# Computed mean nearest-neighbour distance and density, crystals of the CsCl type

The data set covers 15 crystals of the CsCl type. Their mean nearest-neighbour distance and density are computed values, from vdW-DF-C09 calculations run in SIESTA. Mean atomic masses are included for reference and are derived from the formulae, not from the calculations.

<table>
<tr><th>crystal</th><th>mean nearest-neighbour distance (Å)</th><th>mean atomic mass (u)</th><th>density (g/cm³)</th></tr>
<tr><td>CsH</td><td>3.23</td><td>66.96</td><td>4.288</td></tr>
<tr><td>AgSn</td><td>3.04</td><td>113.29</td><td>8.701</td></tr>
<tr><td>ScAg</td><td>2.92</td><td>76.41</td><td>6.609</td></tr>
<tr><td>CdAg</td><td>2.86</td><td>110.14</td><td>10.103</td></tr>
<tr><td>MgAu</td><td>2.84</td><td>110.64</td><td>10.470</td></tr>
<tr><td>ZrRh</td><td>2.82</td><td>97.07</td><td>9.303</td></tr>
<tr><td>InRh</td><td>2.78</td><td>108.86</td><td>10.905</td></tr>
<tr><td>TiPd</td><td>2.71</td><td>77.14</td><td>8.320</td></tr>
<tr><td>ZnAg</td><td>2.70</td><td>86.62</td><td>9.502</td></tr>
<tr><td>LiAg</td><td>2.69</td><td>57.41</td><td>6.374</td></tr>
<tr><td>MgRh</td><td>2.68</td><td>63.61</td><td>7.105</td></tr>
<tr><td>AlIr</td><td>2.60</td><td>109.60</td><td>13.430</td></tr>
<tr><td>AlRh</td><td>2.59</td><td>64.95</td><td>8.082</td></tr>
<tr><td>RuSi</td><td>2.53</td><td>64.58</td><td>8.588</td></tr>
<tr><td>AlNi</td><td>2.49</td><td>42.84</td><td>5.979</td></tr>
</table>

There is a broad tendency for a higher mean atomic mass to go with a higher density. One counter-example is AgSn, whose mean atomic mass of 113.29 u is higher than the 108.86 u of InRh. Even so, its density is lower, at 8.701 g/cm³ compared with 10.905 g/cm³.

Although the atoms of AgSn are heavier than those of InRh, each occupies more space (21.62 Å³ against 16.58 Å³), and this is why AgSn has the lower density. Across the set, density ranges from 4.288 g/cm³ for CsH to 13.430 g/cm³ for AlIr.